Change in volume per atom, distance to the site's neighbours and substitution energy for a set of bismuth-doped crystals

Values of change in volume per atom, distance to the site's neighbours and substitution energy for 12 bismuth-doped crystals are given below. They were calculated with VASP 6.6.1 at the LDA level.

| crystal | crystal structure | defect | change in volume (%) | mean distance to neighbours (Å) | substitution energy (eV) |
|---|---|---|---|---|---|
| AuSn | NiAs type | Bi-doped, cell of 32 atoms | 0.957 | 2.923 | 0.4 |
| Ga2InSbAs2 | P3m1 | Bi-doped, cell of 24 atoms | 0.907 | 2.652 | 0.5 |
| Sn2TeSe | R-3m | Bi-doped, cell of 28 atoms | 0.336 | 3.057 | 0.7 |
| InMo3Se3 | P6_3/m | Bi-doped, cell of 28 atoms | -2.145 | 3.304 | 1.5 |
| Zn5CdTe3S3 | P3m1 | Bi-doped, cell of 36 atoms | -0.073 | 2.613 | 1.6 |
| Si11Ge | P3m1 | Bi-doped, cell of 48 atoms | 1.282 | 2.603 | 1.6 |
| SiGe | P-3m1 | Bi-doped, cell of 32 atoms | 2.395 | 2.635 | 1.6 |
| ZnCdTe2 | P-4m2 | Bi-doped, cell of 32 atoms | 3.109 | 3.021 | 2.1 |
| Zn2CdSe3 | P3m1 | Bi-doped, cell of 24 atoms | 2.048 | 2.715 | 2.5 |
| HfNbN2 | P-3m1 | Bi-doped, cell of 32 atoms | 3.053 | 2.394 | 6.5 |
| MoN | P6_3/mmc | Bi-doped, cell of 32 atoms | 3.811 | 2.364 | 6.7 |
| ZrHfTiN3 | P3m1 | Bi-doped, cell of 24 atoms | 3.748 | 2.351 | 8.0 |

A larger change in volume per atom tends to go with a higher substitution energy. This is a tendency, not a strict rule. The tendency does not hold for Bi-doped AuSn and Bi-doped InMo3Se3. Here Bi-doped AuSn has the larger change in volume per atom, 0.957 % against -2.145 %, but a lower substitution energy, 0.4 eV against 1.5 eV. Bi-doped ZnCdTe2 and Bi-doped HfNbN2 have nearly the same change in volume per atom, 3.109 % and 3.053 %. Their substitution energies differ clearly: 2.1 eV against 6.5 eV. The mean change in volume per atom is 3.537 % for crystals that contain nitrogen, of which there are 3. For the rest it is 0.980 %. Of all crystals listed, Bi-doped MoN has the largest change in volume per atom (3.811 %) and Bi-doped InMo3Se3 the smallest (-2.145 %). The defects are neutral. Their energies are for atoms exchanged with the pure elements.